We calculated the density and volume per atom of 12 crystals of space group P-3m1 that contain ruthenium with PBE, using VASP 6.6.1, and collected the results in the table. The mean atomic mass column needs no calculation of the crystal. The formula fixes it.

```
crystal   density (g/cm³)  volume per atom (Å³)  mean atomic mass (u)
RuSi4                4.98                 14.24                 42.68
Ru2C3                8.15                  9.70                 47.63
Al3Co2Ru             6.75                 12.30                 49.98
Ru3B2                9.48                 11.38                 64.97
Al2Ru3               7.92                 14.98                 71.43
AlRu4               10.33                 13.86                 86.25
Ru3Mo2              11.23                 14.64                 99.02
Ru2Mo               11.36                 14.53                 99.36
Cs2Zr2Ru             4.34                 42.00                109.87
Pd3RuTe2            10.42                 17.94                112.59
IrRu2               15.57                 14.02                131.45
Ir2Ru               18.74                 14.34                161.84
```

Crystals with a higher mean atomic mass mostly have a higher density as well. An exception is Cs2Zr2Ru: its mean atomic mass is higher than that of Ru3B2 (109.87 u against 64.97 u), yet its density is lower (4.34 g/cm³ against 9.48 g/cm³). Cs2Zr2Ru has heavier atoms, yet it is less dense than Ru3B2. The reason is that its atoms take up more room, 42.00 Å³ against 11.38 Å³ per atom, and density is mean atomic mass over volume per atom. The highest density in the table belongs to Ir2Ru (18.74 g/cm³), the lowest to Cs2Zr2Ru (4.34 g/cm³).